Below are calculated gap between filled and empty levels and maximum atomic spin moment for 6 point defects in crystals that contain oxygen. The calculations used r2SCAN and ran in the unnamed plane-wave code. The structures themselves were not relaxed here. That was done before, with r2SCAN+rVV10.

```
crystal  crystal structure                        defect  gap between filled and empty levels (eV)  max. spin moment of an atom (μB)
CuSiO3                Pmma    Fe-doped, cell of 30 atoms                                      0.00                               3.8
MgO              rock salt  Mg vacancy, cell of 53 atoms                                      0.00                               0.2
HgO                 P3_221                      16.7% Co                                      0.11                               2.5
MoO3                  Pnma                        25% Mn                                      0.14                               0.9
CrO3                  Ama2  Cr vacancy, cell of 31 atoms                                      0.90                               0.5
NiIClO8                 R3     N-doped, cell of 33 atoms                                      1.21                               1.7
```

There is no obvious pattern between the maximum atomic spin moment and the gap between filled and empty levels in these data.